## Crystals of four elements compared by density of states near the Fermi level and net spin moment per atom

We calculated the density of states near the Fermi level and net spin moment per atom of 15 crystals of four elements with optB88-vdW, running the calculations in VASP. The table gathers the results. Before these calculations, the crystal structures had been relaxed with a different method, PBE. The mean atomic mass is listed for convenience. It is taken from the formula, not from the calculations.

| crystal | DOS within 0.2 eV of the Fermi level (states/eV per atom) | mean atomic mass (u) | net moment per atom (μB) |
|---|---|---|---|
| TaCo3Ir3Mo (Pm) | 0.8 | 128.8 | 0.081 |
| NbCo3Ir3Mo (Pm) | 0.8 | 117.8 | 0.090 |
| HfVAsP (Imm2) | 0.7 | 83.8 | 0.174 |
| MnCoNi5Pt (Pmmm) | 1.3 | 75.3 | 1.016 |
| La2AlRuO6 (C2/m) | 0.5 | 50.2 | 0.101 |
| Sc2RuBiO6 (R3) | 0.5 | 49.6 | 0.100 |
| KLaRu2O6 (P4/mmm) | 0.7 | 47.6 | 0.068 |
| NaLaRu2O6 (I-42m) | 0.6 | 46.0 | 0.338 |
| NaLaRu2O6 (P4/mmm) | 0.7 | 46.0 | 0.082 |
| SrHfTi2O6 (R32) | 0.4 | 45.8 | 0.152 |
| Mn6AlGaC2 (Fm-3m) | 0.8 | 45.0 | 0.773 |
| LiLaRu2O6 (P4/mmm) | 0.7 | 44.4 | 0.109 |
| LaYFe2O6 (P4/mmm) | 0.5 | 43.5 | 0.538 |
| BaSrV2O6 (P-6m2) | 0.5 | 42.3 | 0.055 |
| CaLaFe2O6 (Fm-3m) | 0.4 | 38.7 | 0.616 |

For net spin moment per atom and mean atomic mass, this table shows no clear relation. Scanning the net spin moment per atom column, you will find the largest value for MnCoNi5Pt, at 1.016 μB, and the smallest for BaSrV2O6, at 0.055 μB. Compare TaCo3Ir3Mo and NaLaRu2O6 (P4/mmm). Their net spin moment per atom is almost identical (0.081 μB and 0.082 μB), while their mean atomic mass differs clearly (128.8 u and 46.0 u).

We cannot tell from these calculations whether all of the crystals can be made. Some of them exist only on paper.